I ran PET-OMat-S calculations in UPET for 13 films with (010) faces, and the table gives their mean nearest-neighbour distance and surface energy.

| crystal | crystal structure | film | mean nearest-neighbour distance (Å) | surface energy (J/m²) |
|---|---|---|---|---|
| ZrSiGe(010) | Fdd2 | 4.6 Å | 2.568 | 1.339 |
| Zr2NbN3(010) | Immm | 9.1 Å | 2.192 | 1.125 |
| FeNiB2(010) | Pmn2_1 | 20.8 Å | 1.950 | 2.094 |
| Ni2SiGe(010) | Pmn2_1 | 10.7 Å | 2.329 | 1.537 |
| TiTa(010) | Cmmm | 9.2 Å | 2.732 | 1.818 |
| Al3SbAs2(010) | Imm2 | 6.2 Å | 2.510 | 0.717 |
| W2Mo(010) | Fmmm | 11.3 Å | 2.690 | 3.063 |
| NbMo(010) | Cmmm | 4.6 Å | 2.661 | 2.365 |
| TaNbP2(010) | Pc | 9.4 Å | 2.488 | 2.225 |
| NaCoF4(010) | Cmmm | 7.1 Å | 1.975 | 0.152 |
| TaAl(010) | Cmmm | 6.3 Å | 2.806 | 1.951 |
| ZrGa2(010) | Cmmm | 19.2 Å | 2.811 | 1.183 |
| AgAu3(010) | C2/m | 7.2 Å | 2.844 | 0.891 |

There is no clear trend linking the mean nearest-neighbour distance to the surface energy in these results.